### Calculated density and volume per atom of crystals with the rock-salt structure

For 12 crystals with the rock-salt structure, the density and volume per atom were calculated with revPBE+D4 using VASP, and the results are collected below. The mean atomic mass is not a calculated result but follows from the chemical formula.

```
crystal  mean atomic mass (u)  density (g/cm³)  volume per atom (Å³)
HfC                      95.3            12.82                  12.3
WGe                     128.2            12.75                  16.7
BiTe                    168.3             8.55                  32.7
PbSe                    143.1             8.24                  28.9
PbTe                    167.4             8.21                  33.9
CdO                      64.2             7.99                  13.3
PbS                     119.6             7.58                  26.2
SrO                      51.8             4.92                  17.5
AlN                      20.5             4.22                   8.1
MgO                      20.2             3.58                   9.4
NaCl                     29.2             2.09                  23.2
NaH                      12.0             1.41                  14.2
```

AlN sits at the bottom of the volume per atom range with 8.1 Å³, and PbTe at the top with 33.9 Å³. Across the table, a larger volume per atom and a higher mean atomic mass generally occur together. The trend does not hold for NaCl and HfC, among others: NaCl has the larger volume per atom of the two (23.2 Å³ against 12.3 Å³) but a lower mean atomic mass (29.2 u against 95.3 u). A further departure occurs for NaH and AlN: although NaH has a larger volume per atom (14.2 Å³ versus 8.1 Å³), its mean atomic mass (12.0 u) is lower than that of AlN (20.5 u). Going down the group, the volume per atom rises at each step: PbS 26.2 Å³, PbSe 28.9 Å³, PbTe 33.9 Å³.